For 10 crystals that contain sulfur, the table gives the extinction coefficient at 589 nm and band gap as calculated with rev-vdW-DF2 in VASP 6.6.1.

\begin{tabular}{lrrr}
\hline
crystal & structure & extinction coefficient at 589 nm & band gap (eV) \\
\hline
Sb2S3 & Pnma & 1.51 & 1.21 \\
TiS2 & P6\_3/mmc & 0.99 & 0.00 \\
Si2Sb2TeS5 & P1 & 1.31 & 0.87 \\
Hg4Se3S & Cm & 0.80 & 0.71 \\
TiSn3Se7S & Pm & 1.54 & 0.00 \\
PdGeS3 & C2/m & 0.88 & 1.04 \\
SnS & Cmcm & 2.74 & 0.33 \\
Zr2PtS6 & P-31m & 1.77 & 1.13 \\
Hg4Se3S & Cc & 1.39 & 0.81 \\
SiSbTe2S & P1 & 2.30 & 0.53 \\
\hline
\end{tabular}

For these crystals, the band gap does not follow the extinction coefficient at 589 nm in any clear way. Take Sb2S3 (extinction coefficient at 589 nm 1.51, band gap 1.21 eV) and TiSn3Se7S (extinction coefficient at 589 nm 1.54, band gap 0.00 eV): nearly the same extinction coefficient at 589 nm, but clearly different band gap.